### Calculated distance to the site's neighbours and maximum gap near the Fermi level of point defects in crystals that contain silicon

This page collects distance to the site's neighbours and maximum gap near the Fermi level for 12 point defects in crystals that contain silicon. All values come from PBEsol calculations in VASP.

```
crystal    crystal structure                                                                defect  mean distance to neighbours (Å)  max. gap near the Fermi level (eV)
Si3Ge2Sn                P3m1                                            Sb-doped, cell of 24 atoms                            2.609                                0.21
Si                  P6_3/mmc  Sb-doped, −1.5% biaxial strain in the (0001) plane, cell of 36 atoms                            2.545                                0.29
BeSiAs2                I-42d                                            Se-doped, cell of 32 atoms                            2.372                                0.67
SiGe4SnN8                 Pm                                                               6.25% S                            2.329                                1.46
Mg2SiSnN4                I-4                                                                 25% S                            2.297                                0.88
Hf3Si3N8                  R3                                             S-doped, cell of 28 atoms                            2.249                                2.28
MgSiN2                Pna2_1                                                                25% Sb                            2.109                                2.00
Si3GeO8                 Cmmm                                            Ag-doped, cell of 24 atoms                            1.999                                2.08
SiO2                   I-4m2                                                                20% Ag                            1.990                                4.42
MgZnSiO4                Imma                                            Al-doped, cell of 28 atoms                            1.956                                2.89
SiC                     Imm2                        6.25% N, −3% biaxial strain in the (110) plane                            1.877                                0.77
Li2BeSiO4             C222_1                                                               12.5% F                            1.691                                2.72
```

At the top of the range for distance to the site's neighbours stands Sb-doped Si3Ge2Sn with 2.609 Å. At the bottom stands Li2BeSiO4 with 12.5% F with 1.691 Å. In most cases, a larger maximum gap near the Fermi level goes together with a smaller distance to the site's neighbours. One departure is seen for S-doped Hf3Si3N8, whose maximum gap near the Fermi level of 2.28 eV is larger than the 0.77 eV of SiC with 6.25% N, while its distance to the site's neighbours of 2.249 Å is larger than the 1.877 Å of SiC with 6.25% N. On average, the distance to the site's neighbours comes to 1.909 Å for the 4 crystals that contain oxygen and to 2.298 Å for the rest.